**Mean nearest-neighbour distances: calculated values for crystals that contain sodium**

For 11 crystals that contain sodium, the mean nearest-neighbour distances were calculated with HSE06 in VASP. The results are listed in the table below. No calculation is involved in the mean atomic mass, which follows from the composition given by the formula.

\begin{tabular}{lrrr}
\hline
crystal & structure & mean atomic mass (u) & mean nearest-neighbour distance (Å) \\
\hline
Na4P3C4N & Fmm2 & 20.6 & 1.831 \\
Na2Se & Pn-3m & 41.7 & 2.709 \\
KNaNb2O6 & P4/mmm & 34.4 & 2.140 \\
Na4P3C4N & Pmm2 & 20.6 & 1.868 \\
Na2TiZnSe3S & Cm & 53.5 & 2.496 \\
NaCN & Pmmn & 16.3 & 1.610 \\
NaBeBi & P6\_3/mmc & 80.3 & 2.772 \\
NaAlTe2 & I-42d & 76.3 & 2.742 \\
NaLi2Sb & Heusler & 39.7 & 2.944 \\
NaN3 & R-3m & 16.3 & 1.510 \\
Na2PC2N & Pmm2 & 19.2 & 1.790 \\
\hline
\end{tabular}

NaLi2Sb has the largest mean nearest-neighbour distance in the table (2.944 Å). The smallest mean nearest-neighbour distance is found for NaN3 (1.510 Å). With some exceptions, the crystals with higher mean atomic masses are also those with larger mean nearest-neighbour distances. Compare Na2TiZnSe3S (mean atomic mass 53.5 u, mean nearest-neighbour distance 2.496 Å) with NaLi2Sb (mean atomic mass 39.7 u, mean nearest-neighbour distance 2.944 Å). The mean atomic mass is higher for Na2TiZnSe3S, but the mean nearest-neighbour distance is smaller, contrary to the tendency.